We ran PBEsol calculations in CP2K on 18 crystals of the CsCl type and collected their lattice parameter a and bulk modulus in the table below.

| crystal | a (Å) | bulk modulus (GPa) |
|---|---|---|
| NiSi | 2.814 | 189.62 |
| AlPd | 3.054 | 168.68 |
| LaIn | 3.912 | 54.21 |
| MnAu | 3.170 | 133.69 |
| RuGe | 3.022 | 224.55 |
| InPd | 3.262 | 135.38 |
| CuRu | 2.926 | 247.35 |
| ScAu | 3.352 | 120.36 |
| NbMo | 3.207 | 233.80 |
| HfZn | 3.262 | 127.10 |
| TiFe | 2.919 | 214.48 |
| TiRe | 3.084 | 249.68 |
| AlNi | 2.870 | 170.50 |
| ZnAu | 3.129 | 146.97 |
| MnPd | 3.080 | 158.50 |
| NiGe | 2.965 | 142.05 |
| YIn | 3.714 | 64.27 |
| ScCu | 3.212 | 99.74 |

The bulk modulus ranges from 54.21 GPa for LaIn up to 249.68 GPa for TiRe. On the whole, the bulk modulus goes down as the lattice parameter a goes up. Expect some exceptions.

For NbMo and NiGe the rule breaks down. The lattice parameter a is 3.207 Å for NbMo and 2.965 Å for NiGe, while the bulk modulus is 233.80 GPa for NbMo and 142.05 GPa for NiGe, so the bulk modulus of NbMo is higher. Averaged over the 3 crystals that contain indium, the bulk modulus is 84.62 GPa, compared with 175.14 GPa for the remaining ones.